Table of elastic constant C11, Fermi velocity, transverse speed of sound and minimum optical phonon frequency for crystals that contain hafnium

The table lists the elastic constant C11, Fermi velocity, transverse speed of sound and minimum optical phonon frequency of 7 crystals that contain hafnium. All values were calculated with r2SCAN in VASP 6.6.1.

| crystal | C11 (GPa) | mean Fermi velocity (×10⁵ m/s) | transverse speed of sound (km/s) | min. optical phonon at Γ (cm⁻¹) |
|---|---|---|---|---|
| HfIr3 (Cu3Au type) | 454 | 5.1 | 2.88 | 133 |
| HfTaB2 (P4/mmm) | 387 | 8.3 | 3.34 | 142 |
| HfNbC2 (P4/mmm) | 544 | 7.5 | 4.45 | 187 |
| HfWSi (P3m1) | 207 | 3.4 | 1.66 | 109 |
| HfWC (P3m1) | 441 | 2.3 | 2.95 | 118 |
| HfTaC2 (P4/mmm) | 580 | 8.5 | 4.05 | 160 |
| HfAl (P4/mmm) | 200 | 5.6 | 2.77 | 236 |

The transverse speed of sound is highest for HfNbC2, with 4.45 km/s. It is lowest for HfWSi, with 1.66 km/s. The table shows a link between the two properties. A higher transverse speed of sound mostly comes with a higher elastic constant C11. Compare HfTaB2 with HfIr3. The transverse speed of sound is higher for HfTaB2 (3.34 km/s) than for HfIr3 (2.88 km/s). Still, the elastic constant C11 of HfTaB2 is lower, at 387 GPa against 454 GPa. Among the crystals, 3 contain carbon. Their mean transverse speed of sound is 3.82 km/s, against 2.66 km/s for the rest.